### Crystals that contain copper compared by Young's modulus, elastic constant C11, minimum optical phonon frequency and Poisson's ratio

Here we compare 9 crystals that contain copper. For each one the table gives the Young's modulus, elastic constant C11, minimum optical phonon frequency and Poisson's ratio. The values come from EAM calculations in LAMMPS 22 Jul 2025.

```
crystal   structure  Young's modulus (GPa)  C11 (GPa)  min. optical phonon at Γ (cm⁻¹)  Poisson's ratio
CoCu       I4_1/amd                    162        186                              191             0.31
Co3Cu          R-3m                    162        267                               88             0.33
CoCu2        I4/mmm                    148        235                              150             0.31
CoCu3         P-6m2                    139        227                               72             0.33
CoCu8        I4/mmm                    136        223                              138             0.33
ZrTiCu2      P4/mmm                    111        138                              156             0.34
Ni3CuAg2       P3m1                     90        159                               21             0.37
Cu2Ag3       P4/nmm                     81        147                               41             0.38
TiCu2Ag     Heusler                     69        112                              160             0.39
```

- Crystals with a higher Young's modulus mostly have a higher elastic constant C11 as well.
- CoCu3 has a Young's modulus of 139 GPa and an elastic constant C11 of 227 GPa. CoCu has a higher Young's modulus, 162 GPa. Its elastic constant C11, 186 GPa, is nonetheless lower. This pair goes against the trend.
- Co3Cu has the highest elastic constant C11 in the table, at 267 GPa. TiCu2Ag has the lowest, at 112 GPa.
- The 5 crystals that contain cobalt have a mean elastic constant C11 of 228 GPa. The others have a mean of 139 GPa.